## Crystals of the Cu3Au type that contain cobalt, computed density, lattice parameter a and transverse speed of sound

The table below lists the density, lattice parameter a and transverse speed of sound of 6 crystals of the Cu3Au type that contain cobalt, calculated with SevenNet-0 in SevenNet 0.13.0.

| crystal | density (g/cm³) | a (Å) | transverse speed of sound (km/s) |
|---|---|---|---|
| MnCo3 | 9.1 | 3.48 | 2.6 |
| Co3Rh | 10.0 | 3.59 | 2.5 |
| Co3Pd | 9.7 | 3.64 | 2.4 |
| FeCo3 | 8.6 | 3.55 | 2.3 |
| CoCu3 | 8.8 | 3.61 | 2.3 |
| Co3Au | 12.1 | 3.71 | 2.2 |

Of the crystals in the table, MnCo3 has the highest transverse speed of sound (2.6 km/s) and Co3Au the lowest (2.2 km/s). A larger lattice parameter a generally goes together with a lower transverse speed of sound in this table. The tendency does not hold for Co3Pd and FeCo3. Although the lattice parameter a of Co3Pd is larger (3.64 Å, compared with 3.55 Å), its transverse speed of sound of 2.4 km/s is higher than the 2.3 km/s of FeCo3.